## Lattice parameter a and maximum zone-centre phonon frequency without LO shift of crystals with the rutile structure that contain oxygen

Below are calculated lattice parameter a and maximum zone-centre phonon frequency without LO shift for 7 crystals with the rutile structure that contain oxygen. Method: WC, program: SIESTA 5.4.2.

| crystal | a (Å) | max. phonon at Γ, no LO shift (cm⁻¹) |
|---|---|---|
| PbO2 | 5.0472 | 589 |
| HfO2 | 4.8148 | 799 |
| SnO2 | 4.8075 | 722 |
| TiO2 | 4.5961 | 804 |
| RuO2 | 4.4776 | 725 |
| GeO2 | 4.4594 | 802 |
| SiO2 | 4.2029 | 930 |

The lattice parameter a runs from 4.2029 Å for SiO2 up to 5.0472 Å for PbO2. Crystals with a higher maximum zone-centre phonon frequency without LO shift mostly have a smaller lattice parameter a, though not in every case. HfO2 and SnO2 go against this. HfO2 has the higher maximum zone-centre phonon frequency without LO shift of the two (799 cm⁻¹ against 722 cm⁻¹), yet its lattice parameter a is larger: 4.8148 Å against 4.8075 Å.